### Table of transverse speed of sound, density and elastic constant C11 for crystals that contain potassium

For 9 crystals that contain potassium, the transverse speed of sound, density and elastic constant C11 were calculated at the r2SCAN+rVV10 level using VASP 6.6.1. The results are collected in the following table.

```
crystal,transverse speed of sound (km/s),density (g/cm³),C11 (GPa)
KCdCl3,2.231,3.1,72
KCoF3,2.470,4.0,116
KCdF3,2.436,4.1,140
KTaSe3,2.518,5.8,149
KMgF3,4.127,3.2,162
KNiF3,3.369,4.1,177
KTaS3,3.256,4.7,187
KNbO3,5.202,4.7,436
KTaO3,4.412,7.0,473
```

Crystals with a higher transverse speed of sound tend to have a higher elastic constant C11 as well. An exception: KMgF3 has a higher transverse speed of sound than KTaS3 (4.127 km/s and 3.256 km/s), but the elastic constant C11 of KMgF3, 162 GPa, is lower than that of KTaS3, 187 GPa. In the series KTaO3 4.412 km/s, KTaS3 3.256 km/s, KTaSe3 2.518 km/s, one element moves down a group of the periodic table, and the transverse speed of sound falls at each step.